# Point defects in crystals that contain sulfur and their computed defect formation energy, maximum shift of a host atom and outward shift of the neighbours

We computed defect formation energy, maximum shift of a host atom and outward shift of the neighbours with PET-OMat-S+D3(BJ) in UPET for 19 point defects in crystals that contain sulfur, and the table gives the results.

| crystal | crystal structure | defect | defect formation energy (eV) | max. shift of a host atom (Å) | mean outward shift of neighbours (Å) |
|---|---|---|---|---|---|
| MgSc4ZnS8 | F-43m | S vacancy (next to 1 Mg and 3 Sc), cell of 27 atoms | 4.3 | 0.536 | −0.11 |
| ZrSn4S10 | P-3m1 | S vacancy (site 3 of 5), cell of 44 atoms | 1.7 | 0.674 | 0.05 |
| W4Se3S5 | P3m1 | Se-on-W antisite (site 3 of 4), cell of 36 atoms | 4.7 | 0.142 | 0.12 |
| WS2 | P6_3/mmc | W vacancy, cell of 23 atoms | 3.5 | 0.056 | −0.03 |
| HfSn3S8 | Cm | Sn vacancy (site 2 of 3), cell of 23 atoms | 3.4 | 1.946 | −0.34 |
| Sn3SeS5 | P3m1 | Se-on-S antisite (site 1 of 5), cell of 36 atoms | 0.3 | 0.056 | 0.03 |
| Sn2SeS3 | – | S-on-Sn antisite (next to 4 S and 2 Se), sheet, cell of 36 atoms | 2.5 | 0.141 | −0.13 |
| WSeS | Cm | W vacancy (next to 1 S and 5 Se), cell of 23 atoms | 4.7 | 0.277 | −0.05 |
| Mo2SeS3 | P-3m1 | Se-on-S antisite (site 2 of 3), cell of 36 atoms | 0.5 | 0.042 | 0.04 |
| W4Se7S | P3m1 | W vacancy (site 2 of 4), cell of 35 atoms | 4.3 | 0.074 | −0.07 |
| Ca4ZrHf3S12 | Pm | S vacancy (site 7 of 12), cell of 39 atoms | 3.7 | 0.226 | 0.22 |
| Cd4TeSeS2 | R3m | Se-on-S antisite (site 2 of 2), cell of 32 atoms | 0.2 | 0.135 | 0.08 |
| WMo3Se6S2 | Cm | Se vacancy (site 5 of 6), cell of 23 atoms | 3.2 | 0.062 | −0.03 |
| PtS2 | CdI2 type | Pt vacancy, cell of 26 atoms | 3.0 | 0.419 | 0.16 |
| BiSb3Te3S3 | – | S vacancy (next to 1 Bi and 2 Sb), sheet, cell of 19 atoms | 1.3 | 0.138 | −0.02 |
| CdHgTeS | P3m1 | S vacancy, cell of 35 atoms | 2.3 | 0.741 | 0.63 |
| Ga4Te2SeS | P3m1 | Se-on-Te antisite (site 3 of 4), cell of 48 atoms | −0.6 | 0.101 | −0.10 |
| ZrTiS4 | P-3m1 | Zr vacancy, +1% biaxial strain in the (0001) plane, cell of 23 atoms | 9.0 | 0.049 | −0.04 |
| WMoSe3S | P3m1 | Mo-on-W antisite, cell of 24 atoms | −0.4 | 0.008 | 0.00 |

At one end of the maximum shift of a host atom range we find the Sn vacancy in HfSn3S8 with 1.946 Å, and at the other end the Mo-on-W antisite in WMoSe3S with 0.008 Å. There is no obvious pattern linking the maximum shift of a host atom to the defect formation energy in these results.